Collected here are the volume per atom, formation energy and Young's modulus of 19 crystals that contain cadmium, as obtained from SevenNet-l3i5 calculations in SevenNet. The mean atomic mass follows from the chemical formula alone and is not a result of the calculations. Calculations of this kind do not show whether all of these crystals can be made, and some of them exist only on paper.

| crystal | structure | mean atomic mass (u) | volume per atom (Å³) | formation energy (eV/atom) | Young's modulus (GPa) |
|---|---|---|---|---|---|
| MgCdGeSnO6 | R3 | 42.4 | 11.7 | -1.75 | 156.7 |
| Al4CdSnO8 | C2/m | 33.4 | 11.5 | -2.11 | 149.8 |
| CdSiN2 | P3m1 | 42.1 | 12.3 | -0.12 | 147.4 |
| Sr5CdO6 | Pmmm | 53.9 | 16.9 | -2.44 | 123.4 |
| MgCdPb2N4 | I-4 | 75.9 | 16.6 | 0.37 | 89.1 |
| CdBiO3 | R3 | 73.9 | 15.1 | -1.02 | 82.4 |
| Cr2CdS4 | spinel | 49.2 | 19.7 | -0.72 | 72.0 |
| Zn3CdS2O2 | Amm2 | 50.6 | 17.9 | -0.98 | 58.1 |
| Zn4CdSnO6 | Cm | 49.1 | 14.1 | -1.24 | 56.8 |
| ZnCd2Se2S | I-4m2 | 80.0 | 26.5 | -0.66 | 44.9 |
| MgZn7Cd2Te10 | Pm | 99.1 | 31.4 | -0.51 | 44.1 |
| MnCd2SeS2 | P3m1 | 70.5 | 26.1 | -0.58 | 35.6 |
| AlGaCdTe4 | I-4 | 102.8 | 33.9 | -0.44 | 35.2 |
| ZnCd5Te3Se3 | Cm | 103.9 | 32.0 | -0.53 | 34.9 |
| MgZnCd3Te5 | Cm | 106.5 | 34.6 | -0.55 | 34.8 |
| Mn2ZnCdTe4 | R3m | 99.8 | 32.5 | -0.29 | 33.3 |
| Mg3CdNi2Te6 | Pm | 89.0 | 30.0 | -0.47 | 31.9 |
| ScAlCdTe4 | I-4 | 99.2 | 35.4 | -0.66 | 27.7 |
| Cs2CdCl4 | I4/mmm | 74.3 | 35.5 | -1.68 | 11.9 |

With 156.7 GPa, MgCdGeSnO6 shows the highest Young's modulus of the set, whereas Cs2CdCl4, at 11.9 GPa, shows the lowest Young's modulus. Where the volume per atom is larger, the Young's modulus is mostly lower.

AlGaCdTe4 and Mg3CdNi2Te6 run against this tendency: the volume per atom of AlGaCdTe4 is larger (33.9 Å³ against 30.0 Å³), yet its Young's modulus is higher (35.2 GPa against 31.9 GPa). In the comparison of Sr5CdO6 with Zn4CdSnO6, the tendency is broken once more. Here Sr5CdO6 has the larger volume per atom of the two, at 16.9 Å³ against 14.1 Å³, whereas its Young's modulus of 123.4 GPa is higher than the 56.8 GPa of Zn4CdSnO6. The 3 crystals that contain tin have a mean Young's modulus of 121.1 GPa, the others one of 56.7 GPa.